The table lists density of states near the Fermi level, volume per atom and density for 10 crystals of space group I4/mmm that contain boron. All values were calculated with PBE in VASP.

```
crystal   DOS within 0.2 eV of the Fermi level (states/eV per atom)  volume per atom (Å³)  density (g/cm³)
Sc2BN3                                                          0.0                10.836             3.65
YB2                                                             0.6                15.568             3.93
Sc2Ge2B                                                         0.6                19.085             4.28
Y2Sc2BN5                                                        0.0                12.511             4.63
LaB2                                                            0.6                18.949             4.69
Ga2BC2                                                          0.1                11.264             5.14
Pd2BC2                                                          0.4                11.605             7.09
Pd5B                                                            0.7                14.286            10.52
LaPt2B2C                                                        0.4                13.623            11.43
Pt5B                                                            0.7                14.685            18.59
```

As a rule, the entries with a higher density of states near the Fermi level are also those with a larger volume per atom. Compare Pd5B with Sc2Ge2B. Pd5B has the higher density of states near the Fermi level, 0.7 states/eV per atom against 0.6 states/eV per atom, and still its volume per atom of 14.286 Å³ is smaller than the 19.085 Å³ of Sc2Ge2B. The 3 crystals that contain carbon have a mean volume per atom of 12.164 Å³, the others one of 15.131 Å³. Since PBE usually gives slightly larger volumes than measured, its densities are slightly too low.